**The formation energy, net spin moment per atom outside the frozen 4f shells and volume per atom of crystals of space group P-4m2 that contain silicon**

The following table gives the calculated formation energy, net spin moment per atom outside the frozen 4f shells and volume per atom of 8 crystals of space group P-4m2 that contain silicon. The calculations were carried out with PBE in VASP.

```json
[
  {"crystal": "Pr4Fe3RuSi4", "formation energy (eV/atom)": -0.596, "net moment per atom, without frozen 4f (μB)": 0.028, "volume per atom (Å³)": 19.91},
  {"crystal": "Nd2MnIr3Si4", "formation energy (eV/atom)": -0.933, "net moment per atom, without frozen 4f (μB)": 0.000, "volume per atom (Å³)": 17.11},
  {"crystal": "Nd2Mn3FeSi4", "formation energy (eV/atom)": -0.575, "net moment per atom, without frozen 4f (μB)": 0.624, "volume per atom (Å³)": 16.32},
  {"crystal": "Nd2MnFe3Si4", "formation energy (eV/atom)": -0.605, "net moment per atom, without frozen 4f (μB)": 0.242, "volume per atom (Å³)": 15.97},
  {"crystal": "Nd2Fe3CoSi4", "formation energy (eV/atom)": -0.668, "net moment per atom, without frozen 4f (μB)": 0.000, "volume per atom (Å³)": 15.67},
  {"crystal": "Nd2FeCo3Si4", "formation energy (eV/atom)": -0.733, "net moment per atom, without frozen 4f (μB)": 0.000, "volume per atom (Å³)": 15.56},
  {"crystal": "Tm2Co3PtSi4", "formation energy (eV/atom)": -0.867, "net moment per atom, without frozen 4f (μB)": 0.000, "volume per atom (Å³)": 14.97},
  {"crystal": "Er2Fe3CoSi4", "formation energy (eV/atom)": -0.728, "net moment per atom, without frozen 4f (μB)": 0.064, "volume per atom (Å³)": 14.63}
]
```

At one end of the range lies Nd2Mn3FeSi4, with a formation energy of −0.575 eV/atom, and at the other end lies Nd2MnIr3Si4, with a formation energy of −0.933 eV/atom. A tendency is seen for the net spin moment per atom outside the frozen 4f shells to increase with the formation energy: crystals with a higher formation energy mostly show a larger net spin moment per atom outside the frozen 4f shells. Comparison of Pr4Fe3RuSi4 with Nd2MnFe3Si4 shows a departure from this pattern. The formation energy of Pr4Fe3RuSi4 is higher (−0.596 eV/atom compared with −0.605 eV/atom), whereas its net spin moment per atom outside the frozen 4f shells is smaller (0.028 μB compared with 0.242 μB).